# Calculated electron affinity, minimum direct gap and surface energy for films that contain sulfur

For 16 films that contain sulfur, we calculated the electron affinity, minimum direct gap and surface energy with r2SCAN in VASP 6.6.1, and the results are gathered in the table below.

```json
[
  {"crystal": "Li3AlGa2Se3S3(010)", "crystal structure": "Cm", "film": "16.5 Å", "electron affinity (eV)": 4.204, "minimum direct gap (eV)": 1.70, "surface energy (J/m²)": 0.33},
  {"crystal": "OsS2(001)", "crystal structure": "Pa-3", "film": "8.4 Å", "electron affinity (eV)": 4.164, "minimum direct gap (eV)": 0.81, "surface energy (J/m²)": 1.49},
  {"crystal": "Cd4Te2SeS(11-20)", "crystal structure": "R3m", "film": "11.0 Å", "electron affinity (eV)": 4.087, "minimum direct gap (eV)": 1.58, "surface energy (J/m²)": 0.26},
  {"crystal": "ZnCd2Se2S(100)", "crystal structure": "I-4m2", "film": "8.4 Å", "electron affinity (eV)": 4.041, "minimum direct gap (eV)": 1.94, "surface energy (J/m²)": 0.40},
  {"crystal": "Cu2SiSeS2(010)", "crystal structure": "Imm2", "film": "11.0 Å", "electron affinity (eV)": 4.004, "minimum direct gap (eV)": 0.67, "surface energy (J/m²)": 0.37},
  {"crystal": "ZnHgS2(10-10)", "crystal structure": "P6_3mc", "film": "3.4 Å", "electron affinity (eV)": 3.938, "minimum direct gap (eV)": 1.70, "surface energy (J/m²)": 0.24},
  {"crystal": "Cd5Te4S(11-20)", "crystal structure": "R3m", "film": "9.0 Å", "electron affinity (eV)": 3.861, "minimum direct gap (eV)": 1.80, "surface energy (J/m²)": 0.24},
  {"crystal": "Cd5TeSe2S2(100)", "crystal structure": "I-4m2", "film": "4.3 Å", "electron affinity (eV)": 3.696, "minimum direct gap (eV)": 1.89, "surface energy (J/m²)": 0.31},
  {"crystal": "In4CdSb4S(11-20)", "crystal structure": "R3m", "film": "4.5 Å", "electron affinity (eV)": 3.639, "minimum direct gap (eV)": 1.69, "surface energy (J/m²)": 0.33},
  {"crystal": "Zn3TeSeS(100)", "crystal structure": "Imm2", "film": "6.1 Å", "electron affinity (eV)": 3.529, "minimum direct gap (eV)": 1.97, "surface energy (J/m²)": 0.41},
  {"crystal": "BaLi2GeS4(100)", "crystal structure": "I-42m", "film": "6.7 Å", "electron affinity (eV)": 3.248, "minimum direct gap (eV)": 3.14, "surface energy (J/m²)": 0.47},
  {"crystal": "Mg2Zn2SeS3(11-20)", "crystal structure": "P3m1", "film": "9.9 Å", "electron affinity (eV)": 3.064, "minimum direct gap (eV)": 3.03, "surface energy (J/m²)": 0.54},
  {"crystal": "NaYbS2(11-20)", "crystal structure": "R-3m", "film": "7.7 Å", "electron affinity (eV)": 2.314, "minimum direct gap (eV)": 3.01, "surface energy (J/m²)": 0.93},
  {"crystal": "Sr2SeS(110)", "crystal structure": "P4/mmm", "film": "9.3 Å", "electron affinity (eV)": 1.838, "minimum direct gap (eV)": 2.89, "surface energy (J/m²)": 0.42},
  {"crystal": "CsLuS2(11-20)", "crystal structure": "R-3m", "film": "4.0 Å", "electron affinity (eV)": 1.824, "minimum direct gap (eV)": 3.38, "surface energy (J/m²)": 0.38},
  {"crystal": "BaCSNCl(010)", "crystal structure": "P2_1/m", "film": "7.0 Å", "electron affinity (eV)": 1.328, "minimum direct gap (eV)": 4.37, "surface energy (J/m²)": 0.34}
]
```

Among these crystals, BaCSNCl(010) has the largest minimum direct gap, at 4.37 eV, and Cu2SiSeS2(010) the smallest minimum direct gap, at 0.67 eV. There is a general tendency for the minimum direct gap to be smaller in crystals whose electron affinity is larger. Not every pair follows this. Although ZnCd2Se2S(100) has a larger electron affinity than In4CdSb4S(11-20) (4.041 eV against 3.639 eV), its minimum direct gap is larger (1.94 eV against 1.69 eV).